## Maximum shift of a host atom and defect formation energy for point defects in crystals that contain germanium

Below you will find 11 point defects in crystals that contain germanium. Their maximum shift of a host atom and defect formation energy were computed with PET-MAD-S 1.6 in UPET.

| crystal | crystal structure | defect | max. shift of a host atom (Å) | defect formation energy (eV) |
|---|---|---|---|---|
| Si9Ge5 | R3m | Ge vacancy (site 2 of 5), cell of 41 atoms | 2.29 | 3.25 |
| Si2GeC | R3m | F interstitial, cell of 29 atoms | 1.59 | -3.60 |
| Ge2SnTe3 | Cm | Te vacancy (site 3 of 3), cell of 23 atoms | 0.60 | 2.08 |
| SiGe | zinc blende | Ge interstitial, cell of 33 atoms | 0.09 | 3.89 |
| Si7Ge3 | R3m | Si-on-Ge antisite (next to 4 Ge), cell of 40 atoms | 0.05 | 0.00 |
| Ge2SnTe2Se | P3m1 | Te vacancy (6-fold site), cell of 23 atoms | 0.56 | 1.65 |
| Si5Ge3 | Amm2 | Ge vacancy (site 1 of 2), cell of 31 atoms | 0.35 | 3.84 |
| Si3Ge4Sn | Amm2 | Sn interstitial, cell of 33 atoms | 1.28 | 4.13 |
| W3Si5Ge | Fmm2 | W vacancy (next to 3 Ge and 7 Si), cell of 26 atoms | 0.21 | 2.72 |
| Si4Ge3C | Amm2 | F interstitial, cell of 33 atoms | 0.92 | -3.72 |
| Mg2Ge | antifluorite | Ge-on-Mg antisite, cell of 24 atoms | 0.02 | 1.29 |

The Ge vacancy in Si9Ge5 comes out on top in maximum shift of a host atom, at 2.29 Å, while the Ge-on-Mg antisite in Mg2Ge sits at the bottom with 0.02 Å. Sorting by defect formation energy does not bring any clear order into maximum shift of a host atom for this set. We consider neutral defects only, with energies for atoms exchanged with the pure elements.